### Shear modulus and elastic constant C44 across crystals that contain phosphorus

The numbers in this table are calculated, not measured: shear modulus and elastic constant C44 for 10 crystals that contain phosphorus, from PET-OMat-S runs in UPET 0.3.1.

```
crystal	shear modulus (GPa)	C44 (GPa)
CeFeIrP2 (I-4m2)	57.81	64.53
K4CuP2 (R-3m)	8.40	5.91
Ti2PI (P-6m2)	59.83	69.32
Ga2Ni6P (P-62m)	57.06	94.34
GdYP2 (R-3m)	51.20	65.51
In3BP4 (P-43m)	39.50	49.58
In4Sb2AsP (R3m)	20.10	17.97
Cs2Rb2PCl (R-3m)	4.78	5.20
GaB2PN2 (P3m1)	53.35	33.61
KNa2P (Heusler)	11.64	12.36
```

The shear modulus runs from 4.78 GPa for Cs2Rb2PCl up to 59.83 GPa for Ti2PI. Roughly speaking, elastic constant C44 follows shear modulus: a higher shear modulus mostly goes with a higher elastic constant C44. CeFeIrP2 and Ga2Ni6P don't fit this. The shear modulus of CeFeIrP2 is higher (57.81 GPa vs. 57.06 GPa), but its elastic constant C44 of 64.53 GPa is lower than the 94.34 GPa of Ga2Ni6P. One caveat: calculations of this type can't tell whether all of these crystals can be made, and some are only on paper.